For 10 crystals that contain beryllium, mean nearest-neighbour distance, minimum optical phonon frequency and maximum zone-centre phonon frequency without LO shift were calculated with PBEsol using Quantum ESPRESSO. The results are listed below.

```
crystal    structure  mean nearest-neighbour distance (Å)  min. optical phonon at Γ (cm⁻¹)  max. phonon at Γ, no LO shift (cm⁻¹)
ZnBe3O4         Amm2                                 1.66                           104.34                                 902.1
MgBe2As2       P-3m1                                 2.38                            96.86                                 480.0
ZnBeS2         I-42d                                 2.16                           111.83                                 571.6
Be2CdN2        P-3m1                                 1.92                           103.97                                 669.9
ZrBeSi      P6_3/mmc                                 2.36                           188.32                                 679.6
Be4Te3Se       P-4m2                                 2.36                            76.12                                 558.4
MgBeO2          P3m1                                 1.71                           221.64                                 847.2
BeH2          P3_121                                 1.43                           242.05                                2042.6
NaBeSb      P6_3/mmc                                 2.69                            48.29                                 532.1
ZnBeCdTe3       P3m1                                 2.56                            30.37                                 467.1
```

Values of minimum optical phonon frequency range from 30.37 cm⁻¹ for ZnBeCdTe3 to 242.05 cm⁻¹ for BeH2. Crystals with a higher maximum zone-centre phonon frequency without LO shift mostly have a higher minimum optical phonon frequency as well. ZnBe3O4 and ZrBeSi run against this tendency. ZnBe3O4 has the higher maximum zone-centre phonon frequency without LO shift, 902.1 cm⁻¹ against 679.6 cm⁻¹, yet its minimum optical phonon frequency is lower: 104.34 cm⁻¹ against 188.32 cm⁻¹.